Here we look at 20 point defects in crystals that contain zinc. Their maximum shift of a host atom, gap between filled and empty levels, outward shift of the neighbours and defect formation energy were calculated with PBEsol, using VASP, and are given in the table.

```
crystal      crystal structure                                                                                      defect  max. shift of a host atom (Å)  gap between filled and empty levels (eV)  mean outward shift of neighbours (Å)  defect formation energy (eV)
HgZnTe2                    R3m                                                                Zn vacancy, cell of 27 atoms                          0.357                                      0.00                                -0.149                         1.824
ZnAlGaO4                   R3m                                                         Ga-on-Zn antisite, cell of 28 atoms                          0.102                                      0.00                                -0.086                         0.250
ZnTl2GeSe4               I-42m                                                                Ge vacancy, cell of 31 atoms                          0.554                                      0.00                                 0.357                         4.163
Li4Zn4As3P               P-43m                                                         Li-on-Zn antisite, cell of 24 atoms                          0.048                                      0.00                                 0.018                        -0.143
MgZn4O5                     Cm                                                  Zn vacancy (site 1 of 4), cell of 29 atoms                          0.208                                      0.00                                 0.202                         5.670
TiZn2O4                 P4_322                                                                Ti vacancy, cell of 27 atoms                          0.394                                      0.00                                 0.258                        13.518
Zn3Cd3Te4S2               P3m1                                           Te-on-S antisite (next to 4 Cd), cell of 36 atoms                          0.311                                      0.04                                 0.220                         0.493
ZnCdO2                     R3m                                         O vacancy (next to 1 Cd and 3 Zn), cell of 27 atoms                          0.449                                      0.89                                -0.014                         3.237
Mg3Zn5O8                    Pm                                                   O vacancy (site 3 of 8), cell of 31 atoms                          0.273                                      1.03                                -0.067                         5.403
CdZnS2                    P3m1                                           Zn-on-Cd antisite (site 3 of 3), cell of 36 atoms                          0.212                                      1.27                                -0.162                        -0.494
Zn3SeS2                   P3m1                                                  Se vacancy (site 1 of 2), cell of 35 atoms                          0.533                                      1.41                                -0.347                         3.196
ScZnInO4                   R3m                 In-on-Sc antisite, +3% biaxial strain in the (0001) plane, cell of 28 atoms                          0.070                                      1.46                                 0.051                         4.788
Na2Zn2O3                P2_1/c                                                   O vacancy (3-fold site), cell of 27 atoms                          0.350                                      1.61                                -0.285                         3.714
MgZn3O4                   Pmm2  O vacancy (next to 1 Mg and 3 Zn), −1% biaxial strain in the (001) plane, cell of 31 atoms                          0.254                                      2.02                                -0.161                         4.234
Mg6ZnCdO8               P4/mmm                                         O vacancy (next to 2 Cd and 4 Mg), cell of 31 atoms                          0.608                                      2.05                                -0.075                         3.894
HfZn2SnO6                   R3                                                         Sn-on-Hf antisite, cell of 40 atoms                          0.066                                      2.21                                 0.005                         5.473
ZnSiO3                    Imm2                                                   O vacancy (site 1 of 4), cell of 29 atoms                          0.808                                      2.30                                -0.237                         5.324
Mg3ZnO4                   Cmmm  O vacancy (next to 4 Mg and 2 Zn), −1% biaxial strain in the (001) plane, cell of 31 atoms                          0.283                                      2.45                                -0.049                         5.651
ZnAl2O4                 spinel                                                                 O vacancy, cell of 27 atoms                          0.458                                      2.51                                -0.093                         5.894
Mg4ZnO5                   C2/m                                         O vacancy (next to 4 Mg and 2 Zn), cell of 29 atoms                          0.320                                      2.80                                -0.047                         5.575
```

We looked for a link between the maximum shift of a host atom and the outward shift of the neighbours, but in this table there is no clear one. Looking at the maximum shift of a host atom, the two ends are the O vacancy in ZnSiO3 (0.808 Å) and the Li-on-Zn antisite in Li4Zn4As3P (0.048 Å). The maximum shift of a host atom is almost the same for the Zn vacancy in MgZn4O5 (0.208 Å) and the Zn-on-Cd antisite in CdZnS2 (0.212 Å), while the outward shift of the neighbours differs clearly: 0.202 Å against -0.162 Å.